Elastic constant C44, mean nearest-neighbour distance and elastic constant C13 across crystals of four elements

Below are 6 crystals of four elements. For each one, the table shows the elastic constant C44, mean nearest-neighbour distance and elastic constant C13 that come out of our MACE-MPA-0+D3(BJ) calculations in MACE 0.3.16.

| crystal | C44 (GPa) | mean nearest-neighbour distance (Å) | C13 (GPa) |
|---|---|---|---|
| YSc3AlN5 (R3m) | 145 | 2.221 | 94.97 |
| Y2ScInN4 (R3m) | 103 | 2.350 | 91.21 |
| Al2GaInSb4 (P-42m) | 32 | 2.681 | 44.86 |
| CaMgPBr (R3m) | 3 | 2.715 | 24.66 |
| Al2CdSnO6 (P-3m1) | 66 | 1.927 | 104.97 |
| GaSbI3Cl3 (P3) | 0 | 2.582 | 1.89 |

When the elastic constant C44 goes up, the elastic constant C13 mostly goes up with it. One exception shows up with YSc3AlN5 and Al2CdSnO6: YSc3AlN5 has the higher elastic constant C44 (145 GPa against 66 GPa), and still its elastic constant C13 is lower, 94.97 GPa against 104.97 GPa. If we scan the elastic constant C44 column, YSc3AlN5 comes out on top and GaSbI3Cl3 ends up at the bottom.